The minimum direct gap and isotopically pure lattice thermal conductivity at 300 K in the following table were computed in VASP with PBEsol, for 6 crystals that contain antimony. The mean atomic mass needs no calculation of this kind, since it follows from the formula of each crystal.

```
crystal       structure  mean atomic mass (u)  minimum direct gap (eV)  lattice thermal conductivity at 300 K, single isotopes (W/(m K))
BaCa2Sb2          P-3m1                  92.2                      1.4                                                              2.67
Al2In3Sb5         I-4m2                 100.7                      0.3                                                              8.72
ScPdSb     half-Heusler                  91.0                      1.2                                                             14.34
Ga4SbAsP2          Pmm2                  67.2                      0.4                                                             22.75
AlGaSbAs            R3m                  73.3                      0.4                                                             23.08
B3SbP2             Imm2                  36.0                      0.7                                                            156.25
```

Knowing the minimum direct gap of one of these crystals doesn't tell you much about its isotopically pure lattice thermal conductivity at 300 K. The minimum direct gap ranges from 0.3 eV for Al2In3Sb5 to 1.4 eV for BaCa2Sb2.